### Calculated Fermi velocity and density of states near the Fermi level of crystals that contain tantalum

Calculated with TPSS in VASP 6.6.1, the Fermi velocity and density of states near the Fermi level of 9 crystals that contain tantalum are collected in the table below. The crystal structures had been relaxed with PBE before these calculations. Unlike the other columns, the mean atomic mass comes from the formula rather than from the calculations.

```
crystal  structure  mean Fermi velocity (×10⁵ m/s)  DOS within 0.2 eV of the Fermi level (states/eV per atom)  mean atomic mass (u)
TaVSiC         R3m                             3.4                                                       0.90                    68
TaC        WC type                             3.6                                                       0.85                    96
TaWSiC         R3m                             4.2                                                       0.71                   101
TaMoN2       P-6m2                             4.6                                                       0.47                    76
TaNbSiC        R3m                             4.9                                                       0.67                    78
HfTaN2       P-6m2                             4.9                                                       0.33                    97
TaInS2       P-6m2                             5.0                                                       0.37                    90
TaWN2        P-6m2                             5.5                                                       0.42                    98
Ta2SiN      P4/mmm                             6.4                                                       0.52                   101
```

Among these crystals, Ta2SiN has the highest Fermi velocity, at 6.4 ×10⁵ m/s, while TaVSiC has the lowest, at 3.4 ×10⁵ m/s. Where the Fermi velocity is higher, the density of states near the Fermi level is usually lower.

Compare Ta2SiN and HfTaN2. Although the Fermi velocity of Ta2SiN is higher (6.4 ×10⁵ m/s against 4.9 ×10⁵ m/s), its density of states near the Fermi level (0.52 states/eV per atom) is higher than the 0.33 states/eV per atom of HfTaN2. Of the entries, 4 contain carbon, and their mean Fermi velocity is 4.0 ×10⁵ m/s, compared with 5.3 ×10⁵ m/s for the remaining crystals.